### Change in volume per atom and distance to the site's neighbours in a set of point defects in crystals that contain sulfur

Using PBEsol in VASP, the change in volume per atom and distance to the site's neighbours were calculated for 9 point defects in crystals that contain sulfur, and these values make up the table below.

| crystal | crystal structure | defect | change in volume (%) | mean distance to neighbours (Å) |
|---|---|---|---|---|
| CsCu4S3 | P4/mmm | 8.33% Cl | 2.676 | 2.7738 |
| Pb4TeSe2S | Pmmm | Br-doped, cell of 32 atoms | 1.422 | 3.1782 |
| ZnHgSeS | Cm | 25% Au, −3% biaxial strain in the (10-10) plane | 1.218 | 2.5001 |
| Co2CuS4 | spinel | 12.5% Si | 1.116 | 2.2767 |
| CrCuS2 | R3m | Zn-doped, cell of 28 atoms | 0.936 | 2.5666 |
| Y2Se2S | P-6m2 | Br-doped, −1% biaxial strain in the (0001) plane, cell of 35 atoms | -0.221 | 2.6388 |
| HgS | zinc blende | Al-doped, cell of 32 atoms | -0.799 | 2.2994 |
| Sc2SO2 | P6_3/mmc | 8.33% Ti | -0.847 | 2.0463 |
| Hg5TeS4 | I-4m2 | P-doped, cell of 50 atoms | -1.529 | 2.4593 |

Crystals with a larger distance to the site's neighbours tend to have a larger change in volume per atom as well, although this is a general tendency and not a strict rule. Br-doped Y2Se2S does not follow this trend, however: its distance to the site's neighbours is larger than that of ZnHgSeS with 25% Au (2.6388 Å against 2.5001 Å), yet its change in volume per atom, -0.221 %, is smaller than the 1.218 % of ZnHgSeS with 25% Au. The mean distance to the site's neighbours of the other crystals is 2.4037 Å, while the 3 that contain selenium reach a mean of 2.7724 Å. Co2CuS4 with 12.5% Si and Al-doped HgS have nearly the same distance to the site's neighbours (2.2767 Å and 2.2994 Å), but their change in volume per atom differs clearly, being 1.116 % for Co2CuS4 with 12.5% Si and -0.799 % for Al-doped HgS. Of all the crystals in the table, Br-doped Pb4TeSe2S has the largest distance to the site's neighbours at 3.1782 Å, while Sc2SO2 with 8.33% Ti has the smallest distance to the site's neighbours at 2.0463 Å.